# Crystals that contain tantalum: calculated formation energies

Using VASP with PBE+D3(BJ), we calculated the formation energies of 11 crystals that contain tantalum, and the results are collected in the table. Mean atomic mass is not a calculated result but follows from the chemical formula.

| crystal | structure | formation energy (eV/atom) | mean atomic mass (u) |
|---|---|---|---|
| TaW3Se6S2 | Pm | −0.693 | 105.9 |
| TaNbS4 | P-3m1 | −1.147 | 67.0 |
| TaSeS | C2 | −0.960 | 97.3 |
| Ta3VSe8 | C2/m | −0.760 | 102.1 |
| TaNbWSe4S2 | Cm | −0.865 | 93.1 |
| Ta2PN2F | Pc | −1.219 | 73.3 |
| TaMoSe4 | P-3m1 | −0.728 | 98.8 |
| TaWS4 | Pmma | −1.047 | 82.2 |
| HfTaSe2S2 | P2/m | −1.221 | 96.9 |
| Ta2W2Se3S5 | Pm | −0.898 | 93.9 |
| TaWSe2S2 | Cm | −0.849 | 97.8 |

In general, a higher mean atomic mass goes with a higher formation energy in this table. HfTaSe2S2 and TaWS4 run against this tendency: HfTaSe2S2 has the higher mean atomic mass of the two (96.9 u against 82.2 u), yet its formation energy is lower (−1.221 eV/atom against −1.047 eV/atom). Also against the trend: TaSeS has a higher mean atomic mass than TaNbWSe4S2 (97.3 u vs. 93.1 u) but a lower formation energy (−0.960 eV/atom vs. −0.865 eV/atom). Crystals that contain selenium, 8 in all, reach a mean formation energy of −0.872 eV/atom. The remaining ones come to −1.138 eV/atom. Similar mean atomic mass need not mean similar formation energy: HfTaSe2S2 (96.9 u, −1.221 eV/atom) and TaWSe2S2 (97.8 u, −0.849 eV/atom) show this.